We calculated the outward shift of the neighbours and maximum shift of a host atom of 9 silicon vacancies in crystals that contain germanium with LDA, using GPAW. The results are listed below.

| crystal | crystal structure | defect | mean outward shift of neighbours (Å) | max. shift of a host atom (Å) |
|---|---|---|---|---|
| SiGe2Sn | Cm | Si vacancy (site 3 of 3), cell of 23 atoms | -0.5 | 2.028 |
| Si5Ge4Sn3 | P3m1 | Si vacancy (site 2 of 5), cell of 35 atoms | -0.5 | 1.995 |
| SiGeSe2S2 | C2 | Si vacancy, cell of 29 atoms | -0.5 | 1.968 |
| SiGe7 | R3 | Si vacancy, cell of 31 atoms | -0.4 | 1.122 |
| Si2Ge5C | P3m1 | Si vacancy (next to 4 Ge), −0.5% biaxial strain in the (0001) plane, cell of 31 atoms | -0.3 | 0.517 |
| Si14GeSn | P-42m | Si vacancy (site 2 of 5), cell of 31 atoms | -0.3 | 0.507 |
| SiGe | P3m1 | Si vacancy (site 2 of 6), cell of 47 atoms | -0.2 | 0.367 |
| SiGe3 | C2/m | Si vacancy, +1% biaxial strain in the (11-20) plane, cell of 31 atoms | -0.2 | 0.450 |
| Y2Ti2SiGe | P4mm | Si vacancy, cell of 23 atoms | 0.0 | 0.026 |

Compared pair by pair, the crystal whose maximum shift of a host atom is larger usually has the smaller outward shift of the neighbours. The maximum shift of a host atom ranges from 0.026 Å for the Si vacancy in Y2Ti2SiGe to 2.028 Å for the Si vacancy in SiGe2Sn. The 3 crystals that contain tin have a mean maximum shift of a host atom of 1.510 Å, the others a mean of 0.742 Å.